## Table of outward shift of the neighbours and gap between filled and empty levels for oxygen vacancies

Below are 14 oxygen vacancies. For each one the outward shift of the neighbours and gap between filled and empty levels were calculated with PBEsol, using Quantum ESPRESSO.

| crystal | crystal structure | defect | mean outward shift of neighbours (Å) | gap between filled and empty levels (eV) |
|---|---|---|---|---|
| MgZnO2 | P-4m2 | O vacancy, cell of 31 atoms | −0.10 | 2.1 |
| Mg2CdO3 | I4/mmm | O vacancy (next to 1 Cd and 5 Mg), cell of 29 atoms | −0.01 | 1.9 |
| GaCuO2 | P6_3/mmc | O vacancy, cell of 31 atoms | −0.13 | 1.3 |
| GaInCu2O4 | P2/m | O vacancy (next to 1 Cu, 1 Ga and 2 In), cell of 31 atoms | −0.15 | 1.3 |
| Ta2O5 | Pbam | O vacancy (site 3 of 3), cell of 27 atoms | −0.24 | 0.9 |
| LaYO3 | P3m1 | O vacancy (12-fold site), cell of 29 atoms | 0.02 | 0.7 |
| Zr3TiO8 | I-42m | O vacancy (4-fold site), cell of 23 atoms | −0.14 | 0.6 |
| ZrTiPb2O6 | Pmm2 | O vacancy (next to 1 Zr), cell of 29 atoms | 0.33 | 0.5 |
| MgTiO3 | C2/m | O vacancy (5-fold site), cell of 29 atoms | 0.06 | 0.5 |
| ZrTiO4 | Pc | O vacancy (site 1 of 4), cell of 23 atoms | 0.02 | 0.4 |
| La2O3 | P-3m1 | O vacancy (6-fold site), +1.5% biaxial strain in the (0001) plane, cell of 29 atoms | 0.07 | 0.3 |
| ZrTi2Pb3O9 | P4mm | O vacancy (site 2 of 6), cell of 29 atoms | 0.25 | 0.0 |
| WO3 | P4/nmm | O vacancy (next to 2 W), −1% biaxial strain in the (001) plane, cell of 31 atoms | 0.13 | 0.0 |
| SrTiO3 | cubic perovskite | O vacancy, cell of 34 atoms | 0.15 | 0.0 |

Of all the crystals, the O vacancy in ZrTiPb2O6 has the largest outward shift of the neighbours. It is 0.33 Å. At the other end stands the O vacancy in Ta2O5, with −0.24 Å. There is a trend. A larger gap between filled and empty levels tends to go with a smaller outward shift of the neighbours. The O vacancy in MgZnO2 has a larger gap between filled and empty levels than the O vacancy in Ta2O5 (2.1 eV against 0.9 eV). Yet its outward shift of the neighbours is larger: −0.10 Å against −0.24 Å. Compare the O vacancy in Mg2CdO3 and the O vacancy in Zr3TiO8 as well. The gap between filled and empty levels is 1.9 eV for the O vacancy in Mg2CdO3 and 0.6 eV for the O vacancy in Zr3TiO8. The larger gap between filled and empty levels thus belongs to the O vacancy in Mg2CdO3. Even so, the outward shift of the neighbours of the O vacancy in Mg2CdO3 (−0.01 Å) is larger than that of the O vacancy in Zr3TiO8 (−0.14 Å). On average, the outward shift of the neighbours is 0.11 Å for the crystals that contain titanium, of which there are 6. It is −0.05 Å for the rest.